This page collects calculated minimum direct gaps for 13 crystals that contain hafnium. The calculations used revPBE as implemented in FLEUR. Structures come from an earlier relaxation with PBEsol. Mean atomic masses come directly from the formulas, not from the calculations.

<table>
<tr><th>crystal</th><th>structure</th><th>minimum direct gap (eV)</th><th>mean atomic mass (u)</th></tr>
<tr><td>Mg2ZrHfO6</td><td>Fm-3m</td><td>0.94</td><td>41.43</td></tr>
<tr><td>Ca2ZrHfO6</td><td>Fm-3m</td><td>3.58</td><td>44.59</td></tr>
<tr><td>HfSiO4</td><td>P2_1/c</td><td>3.27</td><td>45.10</td></tr>
<tr><td>Ca2HfSnO6</td><td>Fm-3m</td><td>3.93</td><td>47.34</td></tr>
<tr><td>Sr2ZrHfO6</td><td>Fm-3m</td><td>3.63</td><td>54.09</td></tr>
<tr><td>ZrHfO4</td><td>P-4m2</td><td>4.42</td><td>55.62</td></tr>
<tr><td>Sr2HfSnO6</td><td>I4/m</td><td>4.38</td><td>56.84</td></tr>
<tr><td>Sr2HfSnO6</td><td>Fm-3m</td><td>4.22</td><td>56.84</td></tr>
<tr><td>Ba2HfTiO6</td><td>P4/mmm</td><td>2.01</td><td>59.70</td></tr>
<tr><td>HfSnO4</td><td>Cmmm</td><td>2.49</td><td>60.20</td></tr>
<tr><td>BaSrHf2O6</td><td>Fm-3m</td><td>3.82</td><td>67.79</td></tr>
<tr><td>HfO2</td><td>P2_1/c</td><td>4.18</td><td>70.16</td></tr>
<tr><td>ZrHfPb2O6</td><td>Fm-3m</td><td>2.52</td><td>78.01</td></tr>
</table>

The minimum direct gap is largest for ZrHfO4 and smallest for Mg2ZrHfO6, with values of 4.42 eV and 0.94 eV. The minimum direct gap varies without a clear pattern when the crystals are ordered by mean atomic mass. Down the group, the minimum direct gap grows steadily (Mg2ZrHfO6 0.94 eV, Ca2ZrHfO6 3.58 eV, Sr2ZrHfO6 3.63 eV). The mean minimum direct gap is 4.01 eV for the 4 crystals that contain strontium and 3.04 eV for all others. Some of these crystals exist only on paper, and calculations of this kind cannot tell whether they can be made.